The density of states near the Fermi level, change in volume per atom and distance to the site's neighbours of 6 point defects in crystals that contain zirconium are given below. Each value is a calculated result. The calculations used r2SCAN in the unnamed code.

| crystal | crystal structure | defect | DOS within 0.4 eV of the Fermi level (states/eV per atom) | change in volume (%) | mean distance to neighbours (Å) |
|---|---|---|---|---|---|
| Zr2Al4C5 | R-3m | N-doped, cell of 33 atoms | 0.09 | -0.9 | 2.0559 |
| ZrHfN2 | P-6m2 | 12.5% C | 0.23 | 1.0 | 2.2764 |
| ZrN | rock salt | 3.7% Ru | 0.33 | -0.6 | 2.2693 |
| Zr4HfN4 | I4/m | Bi-doped, cell of 36 atoms | 0.36 | 1.6 | 2.4835 |
| Zr3O | P6_322 | Se-doped, cell of 24 atoms | 0.64 | 5.0 | 2.5688 |
| ZrHfV4 | F-43m | W-doped, cell of 24 atoms | 1.75 | -1.6 | 2.9884 |

- The largest distance to the site's neighbours belongs to W-doped ZrHfV4, with 2.9884 Å. The smallest belongs to N-doped Zr2Al4C5, with 2.0559 Å.
- Crystals with a higher density of states near the Fermi level mostly have a larger distance to the site's neighbours as well. This is a tendency, not a strict rule.
- Compare ZrN with 3.7% Ru with ZrHfN2 with 12.5% C. The density of states near the Fermi level is higher for ZrN with 3.7% Ru, at 0.33 states/eV per atom against 0.23 states/eV per atom. The distance to the site's neighbours of ZrN with 3.7% Ru, 2.2693 Å, is nevertheless smaller than that of ZrHfN2 with 12.5% C, 2.2764 Å.
- The 3 crystals that contain hafnium have a mean distance to the site's neighbours of 2.5828 Å. The remaining crystals average 2.2980 Å.